# Formation energy, lattice parameter c and volume per atom for a set of crystals of space group P3 that contain nitrogen

This table lists the formation energy, lattice parameter c and volume per atom of 6 crystals of space group P3 that contain nitrogen, which I calculated with SevenNet-l3i5 in SevenNet.

```
crystal    formation energy (eV/atom)  c (Å)  volume per atom (Å³)
Hf3Ta3C2N                     -0.7591   5.11                 15.03
Ta3Nb3C2N                     -0.6639   5.00                 14.06
Ta3Mo3C2N                     -0.4374   4.84                 13.18
Ta3W3C2N                      -0.3381   4.87                 13.09
Ta3V3C2N                      -0.6181   4.72                 12.38
Ta2NbN3                       -1.1632   5.85                 11.65
```

In this table Hf3Ta3C2N reaches the largest volume per atom, 15.03 Å³, while Ta2NbN3 has the smallest volume per atom, 11.65 Å³. In this table I see no clear relation between the lattice parameter c and the volume per atom.